**Volume per atom and longitudinal speed of sound of crystals that contain vanadium**

The table holds calculated volume per atom and longitudinal speed of sound of 15 crystals that contain vanadium. Method: PBEsol. Program: unnamed code.

| crystal | structure | volume per atom (Å³) | longitudinal speed of sound (km/s) |
|---|---|---|---|
| V12AlSn3 | Fm-3 | 14.431 | 5.40 |
| VB2 | P6_3/mmc | 8.177 | 11.07 |
| MgVSe2 | C2/m | 18.764 | 5.08 |
| MgVS2 | C2/m | 16.031 | 6.75 |
| V4Fe4Bi3Sb | P-43m | 16.450 | 4.55 |
| V2GaC | R-3m | 11.700 | 6.93 |
| TaV2N3 | P-6m2 | 9.180 | 8.45 |
| V2FeW | Heusler | 12.773 | 6.12 |
| VMoGe4 | Cmme | 14.566 | 6.35 |
| NbVMo | I4mm | 15.193 | 5.63 |
| VWPC | R3m | 11.824 | 6.34 |
| TiVSi4 | F222 | 13.084 | 8.81 |
| MgVO2 | C2/m | 9.287 | 8.05 |
| V3CN2 | Immm | 8.556 | 9.64 |
| ZrTiV2O8 | P1 | 10.354 | 7.24 |

- The volume per atom is largest for MgVSe2 (18.764 Å³) and smallest for VB2 (8.177 Å³).
- Where the longitudinal speed of sound is higher, the volume per atom is mostly smaller.
- MgVS2 does not follow this. Its longitudinal speed of sound is higher than that of V12AlSn3, 6.75 km/s against 5.40 km/s. Yet its volume per atom is larger: 16.031 Å³ against 14.431 Å³.
- In the series MgVO2 9.287 Å³, MgVS2 16.031 Å³, MgVSe2 18.764 Å³, one element changes down its group. The volume per atom rises at every step.